The table lists minimum direct gaps for 16 crystals of space group C2 that contain nitrogen, calculated with HSE06@PBE in GPAW. Before these calculations, each structure was relaxed with PBEsol. Mean atomic masses follow from the formulas, not from the calculations.

```
crystal       minimum direct gap (eV)  mean atomic mass (u)
Hf3Si3N8                          3.0                  52.3
ZrHf2Si2GeN8                      3.1                  49.2
Ge3Sn3N8                          1.9                  49.0
Si2GeSn3N8                        2.5                  42.6
InAlN2                            2.1                  42.5
Si2Ge3PbN8                        2.8                  42.4
Al2GaIn2N5                        2.6                  42.3
HfSi2Ge3N8                        3.2                  40.3
HfSi3Ge2N8                        3.4                  37.1
YAlN2                             3.3                  36.0
Si3Ge2SnN8                        3.9                  32.9
GaAlN2                            3.4                  31.2
ZrSi3Ge2N8                        3.2                  30.9
Al4N3F3                           4.7                  20.7
AlBN2                             4.0                  16.5
NaLi2AgH8N4                       4.1                  13.1
```

At 4.7 eV, the minimum direct gap of Al4N3F3 is the largest minimum direct gap in the table. At 1.9 eV, that of Ge3Sn3N8 is the smallest minimum direct gap. As the mean atomic mass rises, the minimum direct gap mostly falls. Hf3Si3N8 is an exception: its mean atomic mass is higher than that of InAlN2 (52.3 u against 42.5 u), yet its minimum direct gap is larger (3.0 eV against 2.1 eV). Likewise, ZrHf2Si2GeN8 has a higher mean atomic mass than Al2GaIn2N5 (49.2 u against 42.3 u), and its minimum direct gap (3.1 eV) is nonetheless larger than that of Al2GaIn2N5 (2.6 eV). Although ZrHf2Si2GeN8 and Ge3Sn3N8 have almost equal mean atomic mass (49.2 u, 49.0 u), the minimum direct gap is 3.1 eV for ZrHf2Si2GeN8 and 1.9 eV for Ge3Sn3N8.